Calculated Young's modulus, band gap and elastic constant C11 for crystals that contain chlorine

Below are the Young's modulus, band gap and elastic constant C11 of 10 crystals that contain chlorine, each calculated with PBEsol using VASP.

<table>
<tr><th>crystal</th><th>Young's modulus (GPa)</th><th>band gap (eV)</th><th>C11 (GPa)</th></tr>
<tr><td>In2BrCl (R-3m)</td><td>16</td><td>0.89</td><td>31</td></tr>
<tr><td>Cs2MnCl6 (Fm-3m)</td><td>17</td><td>1.44</td><td>19</td></tr>
<tr><td>K2SnCl6 (Fm-3m)</td><td>19</td><td>2.36</td><td>22</td></tr>
<tr><td>Cs4ZnCl6 (Im-3m)</td><td>19</td><td>3.91</td><td>20</td></tr>
<tr><td>LiAsCl6 (R-3)</td><td>22</td><td>1.20</td><td>26</td></tr>
<tr><td>Ca2PCl (P3m1)</td><td>27</td><td>1.86</td><td>68</td></tr>
<tr><td>Na2InH4ClO4 (P4/nmm)</td><td>33</td><td>3.35</td><td>43</td></tr>
<tr><td>NaLiCl2 (P4/mmm)</td><td>46</td><td>5.45</td><td>53</td></tr>
<tr><td>BaLiCl3 (cubic perovskite)</td><td>59</td><td>4.15</td><td>74</td></tr>
<tr><td>Pd2NCl (P-4m2)</td><td>69</td><td>0.00</td><td>183</td></tr>
</table>

I find the highest Young's modulus for Pd2NCl (69 GPa) and the lowest for In2BrCl (16 GPa). On the whole, the Young's modulus follows the elastic constant C11: a higher elastic constant C11 mostly comes with a higher Young's modulus. In2BrCl and Cs4ZnCl6 do not fit the tendency. With 31 GPa against 20 GPa, In2BrCl has the higher elastic constant C11, while its Young's modulus of 16 GPa is lower than the 19 GPa of Cs4ZnCl6.

PBEsol usually gives band gaps smaller than those measured.